## Elastic constant C13, elastic constant C12, shear modulus and density across crystals that contain phosphorus

The table below lists the elastic constant C13, elastic constant C12, shear modulus and density of 12 crystals that contain phosphorus, calculated with PET-OMAD-S in UPET.

| crystal | C13 (GPa) | C12 (GPa) | shear modulus (GPa) | density (g/cm³) |
|---|---|---|---|---|
| In6SbAs2P3 (P-4m2) | 44 | 26.9 | 25 | 5.26 |
| In6Sb5P (P-3m1) | 48 | 34.4 | 17 | 7.03 |
| Ga2In2Sb3P (P3m1) | 25 | 37.0 | 24 | 5.46 |
| Ga2In4As3P3 (P3m1) | 35 | 41.6 | 30 | 5.07 |
| Ga8Bi2SbP5 (R3m) | 36 | 43.2 | 28 | 5.50 |
| ZnIn4P4S (R3m) | 37 | 43.3 | 30 | 4.64 |
| MgHfP2 (R-3m) | 64 | 45.6 | 48 | 6.00 |
| Al3As2P (P3m1) | 39 | 47.6 | 37 | 3.29 |
| AlGa2In2P5 (R3m) | 40 | 47.7 | 36 | 4.11 |
| Al2Ga3InP6 (P3m1) | 40 | 54.9 | 39 | 3.70 |
| Cd2SiGeP4 (I-4) | 60 | 61.0 | 36 | 4.34 |
| AlPt5P (P4/mmm) | 173 | 202.7 | 78 | 16.62 |

On the whole, the elastic constant C12 follows the shear modulus. Where the shear modulus is higher, the elastic constant C12 is usually higher too. Not every pair follows it, however. For MgHfP2 the shear modulus is 48 GPa and for Cd2SiGeP4 it is 36 GPa, so MgHfP2 has the higher shear modulus, but its elastic constant C12 of 45.6 GPa is lower than the 61.0 GPa found for Cd2SiGeP4. The highest shear modulus in the set belongs to AlPt5P (78 GPa), and the lowest belongs to In6Sb5P (17 GPa).